**The net spin moment per atom and degree of spin polarisation near the Fermi level of crystals of four elements**

We calculated the net spin moment per atom and degree of spin polarisation near the Fermi level for 8 crystals of four elements with vdW-DF-cx in SIESTA. The results are given in the table. Before these calculations, the crystal structures had been relaxed with PBEsol. The mean atomic mass in the table was not a result of the calculations but followed directly from the formula.

| crystal | structure | mean atomic mass (u) | net moment per atom (μB) | degree of spin polarisation (%) |
|---|---|---|---|---|
| Zr2TiMoN4 | P3m1 | 47.8 | 0.0 | 1 |
| TiFeCoNi | Pmm2 | 55.3 | 0.8 | 55 |
| CoRuSiGe | Pmn2_1 | 65.2 | 0.1 | 10 |
| CrFeTeSe | P3m1 | 78.6 | 1.0 | 75 |
| CrAgTeSe | R3m | 91.6 | 0.8 | 97 |
| Ba2FePbO6 | Fm-3m | 63.4 | 0.3 | 27 |
| NbCrSiC | R3m | 46.2 | 0.1 | 12 |
| Ba2VSbO6 | Fm-3m | 54.3 | 0.2 | 99 |

Crystals with a higher degree of spin polarisation near the Fermi level mostly had a larger net spin moment per atom as well, though the tendency was not strict. Comparing Ba2VSbO6 with TiFeCoNi gave a counterexample. The degree of spin polarisation near the Fermi level of Ba2VSbO6, 99 %, was higher than that of TiFeCoNi, 55 %, whereas its net spin moment per atom, 0.2 μB, was smaller than the 0.8 μB found for TiFeCoNi. Reading down the column, we found the highest degree of spin polarisation near the Fermi level for Ba2VSbO6 (99 %) and the lowest degree of spin polarisation near the Fermi level for Zr2TiMoN4 (1 %).